Values for band gap and ionisation energy of 21 films with (110) faces come from PBEsol calculations run in GPAW. The crystal structures used here were relaxed with r2SCAN first.

| crystal | crystal structure | film | band gap (eV) | ionisation energy (eV) |
|---|---|---|---|---|
| TiRhAs(110) | half-Heusler | 8.2 Å | 0.153 | 4.2 |
| GaAs(110) | zinc blende | 6.1 Å | 0.276 | 5.0 |
| TiRuTe(110) | half-Heusler | 10.7 Å | 0.285 | 4.1 |
| ZrSeS(110) | Imma | 10.7 Å | 0.553 | 5.8 |
| ZnSnSb2(110) | I-42d | 4.4 Å | 0.564 | 4.7 |
| MgPb2Te2Se(110) | I4mm | 9.4 Å | 0.702 | 4.6 |
| InSb(110) | zinc blende | 9.2 Å | 0.783 | 4.5 |
| MgTe(110) | rock salt | 8.4 Å | 0.879 | 5.0 |
| SrMgSe2(110) | P4/mmm | 5.9 Å | 1.403 | 4.9 |
| CaC2(110) | I4/mmm | 10.8 Å | 1.422 | 5.0 |
| Pb2SeS(110) | P4/mmm | 6.0 Å | 1.484 | 4.5 |
| ZnTe(110) | zinc blende | 17.5 Å | 1.528 | 5.2 |
| LiInO2(110) | I4_1/amd | 9.2 Å | 1.581 | 5.5 |
| AlN(110) | zinc blende | 4.7 Å | 1.633 | 5.2 |
| Na2Se(110) | antifluorite | 19.3 Å | 1.939 | 4.6 |
| HfSnO4(110) | I4_1md | 9.6 Å | 2.311 | 7.9 |
| Ba2YNbO6(110) | Fm-3m | 12.0 Å | 2.555 | 5.2 |
| NaI(110) | rock salt | 11.3 Å | 3.086 | 5.6 |
| Li3ICl2(110) | I4/mmm | 13.7 Å | 4.814 | 6.2 |
| LiCl(110) | rock salt | 8.9 Å | 5.080 | 6.3 |
| Rb2SiF6(110) | Fm-3m | 12.2 Å | 6.660 | 8.0 |

Rb2SiF6(110) tops the table in ionisation energy with 8.0 eV, while TiRuTe(110) sits at the bottom with 4.1 eV. Where the band gap is larger, the ionisation energy is mostly higher as well.

An exception: Na2Se(110) has a larger band gap than ZrSeS(110) (1.939 eV, 0.553 eV), and still its ionisation energy is lower (4.6 eV, 5.8 eV). Split the table: the 3 crystals that contain oxygen average 6.2 eV in ionisation energy, the others 5.2 eV.